# A table of computed mean nearest-neighbour distance, density and formation energy for crystals that contain niobium

Using MACE-MPA-0 in MACE 0.3.16, we computed the mean nearest-neighbour distance, density and formation energy of 10 crystals that contain niobium. The table summarizes these results. The mean atomic mass follows from the composition. It is not an output of the calculations. Some of these crystals exist only on paper. The calculations do not show which of them can be made.

```
crystal                 mean atomic mass (u)  mean nearest-neighbour distance (Å)  density (g/cm³)  formation energy (eV/atom)
NbAsO4 (P-1)                            38.6                               1.8435             4.46                       -2.14
ScNbSiGeO8 (I-4m2)                      30.5                               1.7690             4.50                       -2.69
ZrTi2NbO8 (I-4m2)                       34.0                               1.8618             4.58                       -3.01
LiNbSe3 (R-3c)                          67.4                               2.5731             4.80                       -0.68
Sr4ZrHf2NbO12 (I4/mmm)                  54.2                               2.2260             6.34                       -3.33
HfTi2Nb3C6 (C2/m)                       52.1                               2.2002             7.72                       -0.75
NbCu (R-3m)                             78.2                               2.7998             8.27                        0.25
TaNb3C2N2 (Pmm2)                        64.0                               2.2218             9.59                       -0.78
Ta3Nb3Si4 (Amm2)                        93.4                               2.5212            10.04                       -0.63
ZrTa8Nb (P-1)                          163.2                               2.8584            14.48                        0.05
```

In most cases, the crystals with a larger mean nearest-neighbour distance also have a higher mean atomic mass. An exception appears for ZrTi2NbO8 and NbAsO4. Their mean nearest-neighbour distances are 1.8618 Å and 1.8435 Å, so the mean nearest-neighbour distance of ZrTi2NbO8 is larger. Their mean atomic masses are 34.0 u and 38.6 u, so the mean atomic mass of ZrTi2NbO8 is lower. The mean nearest-neighbour distance reaches its maximum of 2.8584 Å for ZrTa8Nb. Its minimum, 1.7690 Å, belongs to ScNbSiGeO8.